Here we report calculated elastic constant C11 and maximum zone-centre phonon frequency without LO shift for 18 crystals of three elements. All values come from LDA calculations run in SIESTA 5.4.2.

```
crystal,structure,C11 (GPa),"max. phonon at Γ, no LO shift (cm⁻¹)"
NaLiBr2,P4/mmm,51.25,206.3
HfTaGe2,P4/mmm,241.14,264.5
PtMoTe4,P-6m2,107.20,269.6
TaNbGe2,P4/mmm,253.68,275.8
VRuSi,half-Heusler,237.59,299.2
WPI,P-6m2,164.30,344.4
AgGaS2,I-42d,99.21,367.4
Al2NiCu,P4/mmm,229.59,380.5
MoTeS,R3m,190.06,415.8
Ge2Sn3C,I-4m2,118.28,452.0
AlSbP2,R3m,91.31,483.9
ZnCdO2,P-4m2,185.73,525.2
BaZrN2,R-3m,290.67,577.1
NbVN2,P-3m1,538.21,623.3
YAgO2,R-3m,179.47,628.0
CuPdO2,R-3m,224.13,638.6
ZnGeN2,R3m,296.44,783.4
CdGeN2,R-3m,105.94,898.9
```

We find no clear relation between the maximum zone-centre phonon frequency without LO shift and the elastic constant C11 in this table.